## Table of maximum atomic spin moments for crystals of three elements

This table holds calculated values of the maximum atomic spin moments for 10 crystals of three elements. The calculations were done in Quantum ESPRESSO at the LDA level. The crystal structures were not relaxed with the same method. That step had already been done with PBEsol. The mean atomic mass is not a calculated result. It follows directly from the chemical formula.

| crystal | mean atomic mass (u) | max. spin moment of an atom (μB) |
|---|---|---|
| MnCr2Sb3 (P-3m1) | 87.37 | 2.6 |
| TiTaCo2 (P4/mmm) | 86.67 | 0.4 |
| MnCuSb (I-4m2) | 80.08 | 3.7 |
| InCoNi (P3m1) | 77.48 | 1.0 |
| MnFe2Co (P4/mmm) | 56.39 | 0.0 |
| CrSbO3 (R3c) | 44.35 | 2.2 |
| Rb2MnF4 (I4/mmm) | 43.12 | 4.1 |
| KCoF3 (cubic perovskite) | 31.01 | 2.6 |
| KMnF3 (cubic perovskite) | 30.21 | 4.1 |
| MgCuO2 (Pmn2_1) | 29.96 | 0.4 |

The mean maximum atomic spin moment is 3.6 μB among the 3 crystals that contain fluorine and 1.5 μB among the rest. The mean atomic mass does not follow the maximum atomic spin moment in any clear way across this table.